Listed here are the change in volume per atom, distance to the site's neighbours and substitution energy of 13 nitrogen-doped crystals, each value calculated with SevenNet-0 in SevenNet.

<table>
<tr><th>crystal</th><th>crystal structure</th><th>defect</th><th>change in volume (%)</th><th>mean distance to neighbours (Å)</th><th>substitution energy (eV)</th></tr>
<tr><td>Cd2As2O7</td><td>C2/m</td><td>N-doped, cell of 33 atoms</td><td>0.14</td><td>1.776</td><td>4.006</td></tr>
<tr><td>SiGeO4</td><td>Cmmm</td><td>N-doped, cell of 24 atoms</td><td>1.00</td><td>1.874</td><td>4.774</td></tr>
<tr><td>SrCu2O3</td><td>Cmmm</td><td>N-doped, cell of 36 atoms</td><td>0.00</td><td>1.903</td><td>3.345</td></tr>
<tr><td>Si4GeC3</td><td>P-43m</td><td>N-doped, cell of 32 atoms</td><td>−4.54</td><td>1.930</td><td>−3.729</td></tr>
<tr><td>ZrTi3O8</td><td>C222</td><td>N-doped, cell of 36 atoms</td><td>0.35</td><td>2.000</td><td>4.396</td></tr>
<tr><td>ZnCdO2</td><td>P3m1</td><td>N-doped, cell of 32 atoms</td><td>0.25</td><td>2.028</td><td>4.282</td></tr>
<tr><td>Ga3InCd2O8</td><td>R-3m</td><td>N-doped, cell of 28 atoms</td><td>0.65</td><td>2.071</td><td>4.397</td></tr>
<tr><td>SrLaAlO4</td><td>I4mm</td><td>N-doped, cell of 35 atoms</td><td>0.66</td><td>2.073</td><td>5.133</td></tr>
<tr><td>Ba2SrZr2SnO9</td><td>Cmmm</td><td>N-doped, cell of 30 atoms</td><td>0.74</td><td>2.104</td><td>4.959</td></tr>
<tr><td>GaIn3O6</td><td>R3</td><td>N-doped, cell of 40 atoms</td><td>0.68</td><td>2.137</td><td>4.442</td></tr>
<tr><td>Sc2O3</td><td>C2/m</td><td>N-doped, cell of 30 atoms</td><td>0.43</td><td>2.165</td><td>5.072</td></tr>
<tr><td>HfTa2Nb2C5</td><td>R3m</td><td>N-doped, cell of 30 atoms</td><td>−0.16</td><td>2.300</td><td>−0.984</td></tr>
<tr><td>LaO</td><td>rock salt</td><td>N-doped, cell of 32 atoms</td><td>0.62</td><td>2.504</td><td>2.526</td></tr>
</table>

- No crystal here has a substitution energy above that of N-doped SrLaAlO4 (5.133 eV) or below that of N-doped Si4GeC3 (−3.729 eV).
- I find that a higher substitution energy usually goes with a larger change in volume per atom here.
- One deviation concerns N-doped ZnCdO2 and N-doped LaO: with 4.282 eV against 2.526 eV, N-doped ZnCdO2 has the higher substitution energy, yet its change in volume per atom, 0.25 %, is smaller than the 0.62 % of N-doped LaO.
- The same break occurs between N-doped SrLaAlO4 and N-doped SiGeO4, too. In my data N-doped SrLaAlO4 has a substitution energy of 5.133 eV and N-doped SiGeO4 one of 4.774 eV, so the substitution energy of N-doped SrLaAlO4 is higher. Even so, the change in volume per atom of N-doped SrLaAlO4 comes out at 0.66 %, which is smaller than the 1.00 % of N-doped SiGeO4.

All defects are treated as neutral. Their energies refer to exchange of atoms with the pure elements.